### Table of density of states near the Fermi level and surface energy for films with (0001) faces

For 8 films with (0001) faces I ran PBEsol calculations in FLEUR to get the density of states near the Fermi level and surface energy. The values are in the table.

```
crystal,crystal structure,film,DOS within 0.2 eV of the Fermi level (states/eV per atom),surface energy (J/m²)
Li(0001),hcp,5.0 Å,0.54,0.5
Pd2Pt(0001),P-3m1,13.5 Å,1.94,1.8
Lu(0001),hcp,16.1 Å,2.02,1.3
Ge(0001),hcp,12.5 Å,0.54,0.6
Zn(0001),hcp,7.2 Å,0.22,0.5
Ti(0001),P6/mmm,13.0 Å,1.27,2.7
Na(0001),hcp,12.4 Å,0.50,0.2
NaBi3(0001),P6_3/mmc,11.2 Å,0.65,0.3
```

The density of states near the Fermi level of Lu(0001), 2.02 states/eV per atom, is the highest density of states near the Fermi level here, while that of Zn(0001), 0.22 states/eV per atom, is the lowest density of states near the Fermi level. The surface energy and the density of states near the Fermi level tend to rise together in this table, although a few rows break the pattern. Compare Ti(0001) and Lu(0001). The surface energy of Ti(0001) is higher (2.7 J/m² against 1.3 J/m²), and still its density of states near the Fermi level is lower (1.27 states/eV per atom against 2.02 states/eV per atom).